Table: density of states near the Fermi level and surface energy of films that contain aluminium

Each row of the table is one of 16 films that contain aluminium. The columns hold density of states near the Fermi level and surface energy, and these were computed in GPAW 26.7.0 with PBE.

\begin{tabular}{lrrrr}
\hline
crystal & crystal structure & film & DOS within 0.2 eV of the Fermi level (states/eV per atom) & surface energy (J/m²) \\
\hline
AlCoNi(110) & half-Heusler & 7.8 Å & 1.29 & 1.427 \\
AlCo(001) & P2\_13 & 6.9 Å & 1.20 & 2.188 \\
AlGaCo2(110) & P4/mmm & 6.1 Å & 0.96 & 1.812 \\
AlFe(110) & CsCl type & 8.1 Å & 0.94 & 1.888 \\
Al2CoNi(110) & Pmm2 & 4.3 Å & 0.92 & 1.321 \\
NbMn2Al(110) & Heusler & 4.2 Å & 0.82 & 2.156 \\
ZrAl3(100) & I4/mmm & 7.9 Å & 0.68 & 1.767 \\
TiAl4(100) & C2/m & 10.9 Å & 0.54 & 1.350 \\
AlAg(11-20) & WC type & 4.4 Å & 0.54 & 0.962 \\
AlNiPtAs(100) & Pmn2\_1 & 3.7 Å & 0.54 & 1.008 \\
AlNi2As(100) & Pmn2\_1 & 7.0 Å & 0.52 & 1.394 \\
MgAl2Cu(001) & Cmcm & 10.7 Å & 0.48 & 1.398 \\
CaAlSi(11-20) & P-6m2 & 10.5 Å & 0.46 & 0.981 \\
Al3Cu2(10-11) & P-3m1 & 8.8 Å & 0.39 & 0.994 \\
Al2Cu(110) & Immm & 6.8 Å & 0.39 & 0.705 \\
Al2AsP(11-20) & R-3m & 9.1 Å & 0.35 & 0.800 \\
\hline
\end{tabular}

AlCo(001) has the highest surface energy in the table, 2.188 J/m². At the other end, Al2Cu(110) has the lowest surface energy, 0.705 J/m². Sorting the rows by density of states near the Fermi level reveals a pattern. Crystals whose density of states near the Fermi level is higher tend to have a surface energy that is higher, though not in every case.

The tendency does not hold everywhere. Take AlCoNi(110) and NbMn2Al(110). The density of states near the Fermi level of AlCoNi(110) is 1.29 states/eV per atom and that of NbMn2Al(110) is 0.82 states/eV per atom, so AlCoNi(110) has the higher density of states near the Fermi level. Even so, the surface energy of AlCoNi(110) is lower than that of NbMn2Al(110), 1.427 J/m² compared with 2.156 J/m². Another exception is Al2CoNi(110) compared with MgAl2Cu(001). Al2CoNi(110) has the higher density of states near the Fermi level, 0.92 states/eV per atom against 0.48 states/eV per atom. Yet its surface energy is lower, 1.321 J/m² compared with 1.398 J/m². For the surface energy, a mean of 1.032 J/m² holds for the 3 crystals that contain copper, and a mean of 1.466 J/m² for the others.